# Calculated formation energy and minimum direct gap of crystals that contain calcium

For 9 crystals that contain calcium we calculated the formation energy and minimum direct gap with LDA, using CP2K 2026.2. The results are collected in the table below.

```
crystal               formation energy (eV/atom)  minimum direct gap (eV)
CaF2 (rutile)                            -4.0728                    6.668
CaCl2 (fluorite)                         -2.6633                    4.544
Ca3SO6 (P2_1/m)                          -2.7205                    3.526
CaO2 (I4/mmm)                            -2.1885                    2.755
Ca3ZnO4 (Imm2)                           -2.6974                    2.284
Ca3AsF3 (Pm-3m)                          -2.6877                    1.981
Ca3PCl3 (Pm-3m)                          -2.2146                    1.580
Ca2ZnN2 (I4/mmm)                         -1.0002                    1.103
Ca2Sn (antifluorite)                     -0.6632                    0.627
```

The largest minimum direct gap in the table is that of CaF2 (6.668 eV), and the smallest is that of Ca2Sn (0.627 eV). The minimum direct gap broadly decreases as the formation energy increases across the table. The comparison of CaCl2 with Ca3ZnO4 runs counter to this trend. Although CaCl2 has the higher formation energy of the two (-2.6633 eV/atom against -2.6974 eV/atom), its minimum direct gap is larger (4.544 eV against 2.284 eV). The same holds for CaO2 relative to Ca3AsF3. Although the formation energy of CaO2 (-2.1885 eV/atom) is higher than that of Ca3AsF3 (-2.6877 eV/atom), the minimum direct gap of CaO2 (2.755 eV) is larger than that of Ca3AsF3 (1.981 eV). The formation energy of CaCl2 (-2.6633 eV/atom) is close to that of Ca3AsF3 (-2.6877 eV/atom), whereas their minimum direct gaps differ appreciably (4.544 eV and 1.981 eV).